Results for films with (001) faces that contain oxygen: band gap and ionisation energy

This memo collects calculated band gap and ionisation energy for 8 films with (001) faces that contain oxygen. The calculations were run with PBE+D3 in CP2K.

```
crystal      crystal structure                    film  band gap (eV)  ionisation energy (eV)
MgCdO2(001)                  –  8 Å, Cd at the surface           0.26                     2.8
SrCO3(001)                Pnma                  12.7 Å           3.81                     4.4
MgZnO2(001)                  –  8 Å, Zn at the surface           1.32                     4.8
MgO(001)                     –  8 Å, Mg at the surface           3.91                     5.4
TeO2(001)             P4_32_12                   7.4 Å           2.94                     6.7
SnO2(001)                 Pa-3                   5.1 Å           0.88                     7.5
GeO2(001)             P4_12_12                   7.2 Å           2.08                     7.9
AlNO4(001)                P2_1                   7.9 Å           1.65                     8.3
```

The band gap ranges from 0.26 eV for MgCdO2(001) to 3.91 eV for MgO(001). In this table, the band gap and the ionisation energy show no clear relation to each other.